The table lists the longitudinal speed of sound and elastic constant C11 of 10 crystals that contain aluminium, calculated with SevenNet-l3i5 in SevenNet.

```json
[
  {"crystal": "ScAl3O6", "structure": "R-3", "longitudinal speed of sound (km/s)": 9.313, "C11 (GPa)": 391.59},
  {"crystal": "Ta2Al3C4", "structure": "P6_3/mmc", "longitudinal speed of sound (km/s)": 6.036, "C11 (GPa)": 327.51},
  {"crystal": "Lu2AlGaO6", "structure": "R3", "longitudinal speed of sound (km/s)": 5.846, "C11 (GPa)": 297.44},
  {"crystal": "La2ScAlO6", "structure": "R-3", "longitudinal speed of sound (km/s)": 6.662, "C11 (GPa)": 286.65},
  {"crystal": "AlGaO3", "structure": "cubic perovskite", "longitudinal speed of sound (km/s)": 7.101, "C11 (GPa)": 249.48},
  {"crystal": "MgAl4CdO8", "structure": "F-43m", "longitudinal speed of sound (km/s)": 8.146, "C11 (GPa)": 240.68},
  {"crystal": "NbAlMoC", "structure": "P-6m2", "longitudinal speed of sound (km/s)": 6.056, "C11 (GPa)": 226.54},
  {"crystal": "ZrAl6W", "structure": "P4/mmm", "longitudinal speed of sound (km/s)": 5.767, "C11 (GPa)": 166.45},
  {"crystal": "Al2GaIn2P5", "structure": "R3m", "longitudinal speed of sound (km/s)": 5.505, "C11 (GPa)": 114.32},
  {"crystal": "AlGaAu", "structure": "half-Heusler", "longitudinal speed of sound (km/s)": 3.379, "C11 (GPa)": 95.61}
]
```

ScAl3O6 marks the upper end of the elastic constant C11 range with 391.59 GPa, and AlGaAu the lower end with 95.61 GPa. The elastic constant C11 follows the longitudinal speed of sound in most cases: a higher longitudinal speed of sound, a higher elastic constant C11. MgAl4CdO8 has a higher longitudinal speed of sound than Ta2Al3C4, 8.146 km/s against 6.036 km/s, but a lower elastic constant C11, 240.68 GPa against 327.51 GPa. This runs against the trend.